# Calculated band gap and volume per atom for crystals that contain sodium

The band gap and volume per atom of 18 crystals that contain sodium, calculated at the r2SCAN level with the unnamed plane-wave code, are listed in the table.

```
crystal         structure  band gap (eV)  volume per atom (Å³)
Na2GaCd          P6_3/mmc           0.00                  24.8
NaCu            CsCl type           0.00                  19.1
NaGeI3   cubic perovskite           0.47                  40.9
NaHgF3   cubic perovskite           0.88                  18.2
NaSnCl3  cubic perovskite           0.95                  33.8
NaCdCl3  cubic perovskite           2.60                  27.6
NaMgBr3  cubic perovskite           3.67                  29.3
NaH             NiAs type           4.00                  13.9
NaH           zinc blende           4.06                  17.5
NaI                I4/mmm           4.40                  33.9
NaH             rock salt           4.40                  13.8
NaCl            NiAs type           5.86                  22.1
NaF           zinc blende           6.26                  16.2
NaF              P6_3/mmc           6.34                  14.7
KNaF2                R-3m           6.98                  15.2
NaF             CsCl type           7.06                  10.9
NaF             rock salt           7.28                  12.1
NaHF2                R-3m           7.82                  11.6
```

Although the volumes per atom of NaSnCl3 and NaI are almost equal, at 33.8 Å³ and 33.9 Å³, their band gaps differ markedly, at 0.95 eV and 4.40 eV. Crystals with a larger volume per atom tend to show a smaller band gap. An exception is provided by NaI and NaHgF3: NaI has the larger volume per atom (33.9 Å³ against 18.2 Å³), yet its band gap is larger (4.40 eV against 0.88 eV). The trend is also broken by NaMgBr3 and NaCu, since the volume per atom of NaMgBr3 (29.3 Å³) is larger than that of NaCu (19.1 Å³), while the band gap of NaMgBr3 (3.67 eV) is larger than that of NaCu (0.00 eV). A mean band gap of 6.09 eV is found for the 7 crystals that contain fluorine, and of 2.76 eV for the others.